Work function and density of states near the Fermi level of sheets that contain sulfur: calculated values

The following table covers 11 sheets that contain sulfur. The work function and density of states near the Fermi level given there were calculated in GPAW with r2SCAN. The crystal structures had been relaxed beforehand with PBE+D3(BJ).

```
crystal                       form  work function (eV)  DOS within 0.2 eV of the Fermi level (states/eV per atom)
NbS2     parallel, S over a hollow                6.21                                                      0.843
TaS2     parallel, S over a hollow                6.08                                                      0.716
TiS2                      4 layers                5.95                                                      0.079
VS2          turned 180°, S over V                5.93                                                      0.114
LiTa2S4                   2 layers                5.91                                                      0.351
Nb2CS2                    3 layers                5.71                                                      0.278
Nb2PdS6                   2 layers                5.67                                                      0.155
TiSeS          parallel, Se over S                5.61                                                      0.190
Ta2SiS2      turned 180°, S over S                5.23                                                      0.315
ReMoS4                    2 layers                4.55                                                      0.455
B2TeS2       turned 180°, S over S                3.73                                                      0.258
```

There is no evident connection between the work function and the density of states near the Fermi level among these crystals. The work function ranges from 3.73 eV for B2TeS2 to 6.21 eV for NbS2.